What follows is a table of maximum zone-centre phonon frequency without LO shift, volume per atom and minimum optical phonon frequency for 7 crystals of four elements, all of it calculated with MACE-MPA-0 in MACE.

```
crystal     structure  max. phonon at Γ, no LO shift (cm⁻¹)  volume per atom (Å³)  min. optical phonon at Γ (cm⁻¹)
FeCoNiPt         P4mm                                 216.5                 12.81                           125.84
Mn2FeSnC       P4/mmm                                 511.9                 12.23                           114.40
Al2GaInN4        P2/m                                 680.4                  9.99                            96.70
YScIn2N4          R3m                                 527.6                 13.18                            81.21
Zn2Cd3SnO6       P3m1                                 530.8                 15.64                           −32.00
MgCoPI           Pmm2                                 321.3                 24.53                           −41.14
Si2GePbO8          P3                                1088.6                 18.84                           −87.48
```

The largest volume per atom in the table belongs to MgCoPI, at 24.53 Å³, and the smallest to Al2GaInN4, at 9.99 Å³. I see a general tendency for the volume per atom to be smaller when the minimum optical phonon frequency is higher. It is a tendency, not a law. The tendency does not hold for FeCoNiPt compared with Al2GaInN4. Although the minimum optical phonon frequency of FeCoNiPt is higher (125.84 cm⁻¹ against 96.70 cm⁻¹), its volume per atom, 12.81 Å³, is larger than the 9.99 Å³ of Al2GaInN4.

The negative numbers among these phonon frequencies stand for imaginary ones. Their presence means this form of the structure is not stable.